The following table holds calculated defect formation energy and outward shift of the neighbours for 17 point defects in crystals that contain titanium. The calculations used r2SCAN+D3(BJ)-ATM and were run in the unnamed plane-wave code.

```
crystal        crystal structure                                               defect  defect formation energy (eV)  mean outward shift of neighbours (Å)
BaTiO3                      P4mm            O vacancy (1-fold site), cell of 39 atoms                          5.88                                 0.263
Ba2TiSnO6                  Fm-3m                  Sn-on-Ti antisite, cell of 40 atoms                          4.82                                 0.052
Zr2HfTiSi4O16                 C2            O vacancy (site 3 of 8), cell of 23 atoms                          6.13                                -0.208
Zr3TiTe7Se                  P3m1           Te vacancy (site 4 of 7), cell of 35 atoms                          2.79                                 0.294
TiTaAlC                   P6_3mc                         Ti vacancy, cell of 31 atoms                          5.20                                 0.074
Ti3VSi2C2                   P3m1           C vacancy (next to 6 Ti), cell of 31 atoms                          3.00                                 0.048
Zr2HfTiSi4                    Pm                         Hf vacancy, cell of 31 atoms                          3.90                                -0.076
Ti3Mo3P4C2                 P-3m1                    P-on-C antisite, cell of 48 atoms                         -0.67                                 0.139
Zr3Ti3SiGe2                P-62m                         Ge vacancy, cell of 26 atoms                          4.48                                 0.011
TiMoSi2C4                   P3m1     C-on-Si antisite (site 2 of 2), cell of 32 atoms                          4.49                                -0.200
ZrHf2TiO8                  P-42m                         Zr vacancy, cell of 47 atoms                         17.97                                 0.211
Ti3WC4                      R-3m   C vacancy (next to 3 Ti and 3 W), cell of 31 atoms                          0.36                                 0.061
Ba3Ti2SnO9                  Cmm2  O vacancy (next to 1 Sn and 1 Ti), cell of 29 atoms                          4.58                                -0.040
Ba2ZrTiO6                   P4mm           O vacancy (next to 2 Zr), cell of 39 atoms                          7.14                                 0.029
Zr2HfTiO8                    I-4                         Hf vacancy, cell of 47 atoms                         17.41                                -0.002
Ti5Ge3N                 P6_3/mcm           Ti vacancy (8-fold site), cell of 35 atoms                          2.43                                -0.077
TiReSi                     P-62m           Si vacancy (6-fold site), cell of 26 atoms                          4.80                                -0.075
```

Between outward shift of the neighbours and defect formation energy, the values in the table reveal no clear connection. Taking the 4 crystals that contain hafnium as a group, their mean defect formation energy is 11.35 eV, against 3.79 eV for all others.